### Films that contain aluminium: work function and density of states near the Fermi level

For 10 films that contain aluminium I have put together the work function and density of states near the Fermi level below. None of these numbers are measured. They come from PBEsol calculations run in VASP 6.6.1.

| crystal | crystal structure | film | work function (eV) | DOS within 0.2 eV of the Fermi level (states/eV per atom) |
|---|---|---|---|---|
| AlCoRu(001) | Cmcm | 6.4 Å | 4.83 | 1.3 |
| AlCo2Pt(100) | I4/mmm | 3.6 Å | 4.75 | 1.2 |
| V2Al5(100) | P4/mbm | 9.0 Å | 4.25 | 0.9 |
| Mn2AlAu(110) | Pmmm | 6.7 Å | 4.66 | 0.9 |
| Al4RuMo(100) | Cmmm | 6.8 Å | 4.45 | 0.8 |
| Al3Ni2(10-11) | R-3m | 7.1 Å | 4.43 | 0.6 |
| AlAs(001) | – | 8 Å, Al at the surface | 4.84 | 0.5 |
| MnAlAu2(110) | Heusler | 8.9 Å | 4.71 | 0.5 |
| AlIn2As3(001) | – | 8 Å, In at the surface | 4.39 | 0.4 |
| Sc2AlIn3N6(100) | – | 10 Å, Al at the surface | 5.16 | 0.2 |

There is no clear pattern linking the work function to the density of states near the Fermi level in these data. Of the crystals in the table, Sc2AlIn3N6(100) has the largest work function (5.16 eV) and V2Al5(100) the smallest work function (4.25 eV).